The densities of states near the Fermi level of crystals of three elements from calculations

In this section we compare 14 crystals of three elements. With rVV10 in Quantum ESPRESSO 7.5, we calculate their densities of states near the Fermi level, which the table lists. Before these calculations, we relax the crystal structures with PBEsol. The formula of each crystal fixes its mean atomic mass, so this column is not a result of the calculations.

```
crystal,DOS within 0.2 eV of the Fermi level (states/eV per atom),mean atomic mass (u)
HfTiN (Cmmm),0.45,80.12
Hf4VN5 (R-3m),0.42,83.49
SrInH3 (cubic perovskite),0.33,41.09
Cu2AuSn (P4/mmm),0.30,110.69
SnBiF (P-6m2),0.50,115.56
Ti2CN (R-3m),0.33,30.44
ZrHfC2 (R-3m),0.15,73.43
HfNb3N4 (P-6m2),0.19,64.15
PdIrSi2 (P2_1/m),0.24,88.70
SnSbF (P-6m2),0.47,86.49
PdPtSi2 (P2_1/m),0.24,89.42
LaRhSi3 (I4mm),0.35,65.22
ZrWTe8 (P422),0.28,129.59
Ti4VN5 (R-3m),0.46,31.24
```

Of all the crystals here, SnBiF shows the highest density of states near the Fermi level, at 0.50 states/eV per atom, while ZrHfC2 shows the lowest density of states near the Fermi level, at 0.15 states/eV per atom. In this table, the density of states near the Fermi level and the mean atomic mass show no clear relation.